We look at 14 films with (10-10) faces in this table. The mean nearest-neighbour distance and work function were calculated with r2SCAN, using VASP.

| crystal | crystal structure | film | mean nearest-neighbour distance (Å) | work function (eV) |
|---|---|---|---|---|
| TiMoC2(10-10) | R-3m | 5.3 Å | 1.979 | 4.16 |
| Ta5NbN6(10-10) | P-62m | 9.0 Å | 2.025 | 4.69 |
| Ta2NbC3(10-10) | P-3m1 | 5.4 Å | 2.038 | 4.23 |
| NbN(10-10) | NiAs type | 12.8 Å | 2.178 | 3.65 |
| HfN(10-10) | NiAs type | 10.8 Å | 2.216 | 3.95 |
| TaCo2(10-10) | P6_3/mmc | 4.1 Å | 2.383 | 4.10 |
| AlP(10-10) | NiAs type | 15.5 Å | 2.485 | 5.97 |
| HfAlNi(10-10) | P-62m | 17.7 Å | 2.528 | 3.95 |
| NbW2(10-10) | CdI2 type | 11.7 Å | 2.655 | 4.20 |
| Ir(10-10) | hcp | 11.8 Å | 2.672 | 5.54 |
| ScAgGe(10-10) | P-62m | 13.8 Å | 2.689 | 3.79 |
| FePdTe2(10-10) | P-3m1 | 10.3 Å | 2.727 | 4.94 |
| RhPb(10-10) | P6/mmm | 11.4 Å | 2.747 | 4.09 |
| Hf(10-10) | hcp | 21.9 Å | 3.108 | 3.90 |

The work function spans a range from 3.65 eV for NbN(10-10) to 5.97 eV for AlP(10-10). Knowing the work function of a crystal in this table does not tell you much about its mean nearest-neighbour distance. Compare HfN(10-10) with Hf(10-10). The work function is almost equal (3.95 eV and 3.90 eV). The mean nearest-neighbour distance is not: 2.216 Å for HfN(10-10), 3.108 Å for Hf(10-10).